**Bulk modulus and Debye temperature computed for crystals of space group Cm**

For 15 crystals of space group Cm, the bulk modulus and Debye temperature were calculated at the GFN1-xTB level using tblite 0.8.0. The results are collected in the following table.

| crystal | bulk modulus (GPa) | elastic Debye temperature (K) |
|---|---|---|
| AlGa4As4P | 57 | 298.04 |
| Ga4In2As3P3 | 67 | 293.62 |
| Al3Ga4As7 | 61 | 294.86 |
| Al2GaAs3 | 63 | 304.00 |
| B6AsP5 | 161 | 900.40 |
| Al5Ga2As6P | 64 | 323.39 |
| Al3Ga3AsP5 | 63 | 385.83 |
| Al6As5P | 68 | 339.34 |
| B6PN5 | 317 | 1553.76 |
| Si8Ge3Sn | 78 | 380.50 |
| AlGaIn2P4 | 71 | 330.05 |
| Al2Ga2InAs2P3 | 68 | 334.70 |
| Si4GeC5 | 197 | 890.18 |
| Al5InAs2P4 | 66 | 357.32 |
| Si3Ge2Sn | 75 | 342.23 |

At one end of the bulk modulus range stands B6PN5 with 317 GPa. At the other end stands AlGa4As4P with 57 GPa. The bulk modulus and the Debye temperature tend to rise together: where the bulk modulus is higher, the Debye temperature is usually higher too. The trend does not hold for every pair. AlGaIn2P4 has the higher bulk modulus (71 GPa against 63 GPa), yet its Debye temperature is lower than that of Al3Ga3AsP5 (330.05 K against 385.83 K). Likewise, Ga4In2As3P3 has a higher bulk modulus than Al2GaAs3, 67 GPa against 63 GPa, while the Debye temperature of Ga4In2As3P3 is lower than that of Al2GaAs3, 293.62 K against 304.00 K. Split the table into the 9 crystals that contain aluminium and the rest. The mean bulk modulus is 65 GPa for the first group and 149 GPa for the second.